Density and lattice parameter a of crystals of space group I4_1md

Calculated values of density and lattice parameter a for 7 crystals of space group I4_1md follow. All runs used rigid-ion Morse in LAMMPS.

```
crystal  density (g/cm³)  a (Å)
TiSiO4             4.109   6.27
TiGeO4             5.143   6.36
SnSiO4             5.715   6.43
GeSnO4             6.612   6.51
ZrSiO4             4.729   6.54
TiSnO4             5.684   6.61
ZrTiO4             4.803   6.70
```

The lattice parameter a ranges from 6.27 Å for TiSiO4 to 6.70 Å for ZrTiO4. Density and lattice parameter a show no clear relation in this table. Mean lattice parameter a: 6.41 Å for the 3 crystals that contain silicon, 6.54 Å for the rest.